The table below collects the calculated volume per atom and density of 13 crystals that contain zirconium, obtained with PBEsol in VASP 6.6.1. Unlike the other columns, the mean atomic mass comes from the formula, not from the calculations.

| crystal | volume per atom (Å³) | density (g/cm³) | mean atomic mass (u) |
|---|---|---|---|
| Zr3CuAu3Pb2 (P-62m) | 19.61 | 12.63 | 149.17 |
| ZrHf3Pt4Ge4 (P-43m) | 18.99 | 12.37 | 141.46 |
| ZrHfSeC (R3m) | 15.92 | 9.41 | 90.17 |
| ZrTaV4 (F-43m) | 15.24 | 8.64 | 79.32 |
| Zr4SiC (Imma) | 19.54 | 5.74 | 67.50 |
| ZrHfV2Si4 (Pmm2) | 15.33 | 6.55 | 60.49 |
| ZrTaMo2Si8 (C222) | 14.29 | 6.67 | 57.40 |
| Zr7C3N4 (R-3m) | 12.24 | 7.08 | 52.19 |
| ZrHfZn2O6 (R3) | 11.52 | 7.16 | 49.65 |
| Sr2ZrSnO6 (Amm2) | 13.79 | 5.79 | 48.12 |
| ZrSn3O8 (Cm) | 14.34 | 5.55 | 47.95 |
| ZrSnO4 (Pmmm) | 12.51 | 6.06 | 45.66 |
| ZrTi4N5 (R-3m) | 9.80 | 5.97 | 35.27 |

At the top of the range in volume per atom stands Zr3CuAu3Pb2 with 19.61 Å³, while ZrTi4N5, with 9.80 Å³, sits at the bottom. Crystals with a higher mean atomic mass mostly have a larger volume per atom as well. For Zr7C3N4, the mean atomic mass of 52.19 u exceeds the 47.95 u of ZrSn3O8, yet its volume per atom is smaller, 12.24 Å³ against 14.34 Å³, contrary to the trend.